# A comparison of maximum gap near the Fermi level and defect formation energy in point defects in crystals that contain cadmium

This table reports calculated maximum gap near the Fermi level and defect formation energy for 14 point defects in crystals that contain cadmium. All values come from PBE calculations performed in GPAW.

```
crystal	crystal structure	defect	max. gap near the Fermi level (eV)	defect formation energy (eV)
CdSe	zinc blende	O interstitial, cell of 33 atoms	0.348	0.23
ZnCd2Se2S	Imm2	S interstitial, cell of 31 atoms	0.699	1.07
CdTe	wurtzite	Te vacancy, cell of 35 atoms	0.993	1.85
ZnCdGe2O6	R3	Cd-on-Zn antisite, cell of 40 atoms	1.726	0.65
Mg3Cd3SeS5	P3m1	Mg vacancy (next to 1 S and 3 Se), cell of 35 atoms	1.308	5.23
Be4CdSe4S	Imm2	Se vacancy (3-fold site), cell of 29 atoms	2.290	3.26
AlInCdO4	R3m	O vacancy (site 2 of 4), cell of 27 atoms	0.401	3.98
ZnCdO2	Cm	O vacancy (site 4 of 6), cell of 35 atoms	0.940	2.85
Cs4CdHgTe2	R-3m	Cd-on-Hg antisite, −2% biaxial strain in the (0001) plane, cell of 32 atoms	1.593	0.59
Mg2Cd3O5	C2/m	O vacancy (next to 2 Cd and 4 Mg), cell of 29 atoms	1.135	3.93
ZnCdTe2	P3m1	Te interstitial, cell of 37 atoms	0.466	1.51
CdF2	fluorite	F interstitial, cell of 25 atoms	2.804	1.32
Mg3Cd3Te2SeS3	P31m	Se-on-Te antisite, cell of 36 atoms	1.053	-0.73
Cd2TeSe	R3m	Cd vacancy (next to 1 Se and 3 Te), cell of 31 atoms	0.296	2.57
```

The largest maximum gap near the Fermi level in the table belongs to the F interstitial in CdF2, with 2.804 eV. At the other end of the range lies the Cd vacancy in Cd2TeSe, with 0.296 eV. For the crystals listed, maximum gap near the Fermi level and defect formation energy appear to be unrelated, at least in any clear way. All defects are taken as neutral. Their energies are given for atoms exchanged with the pure elements.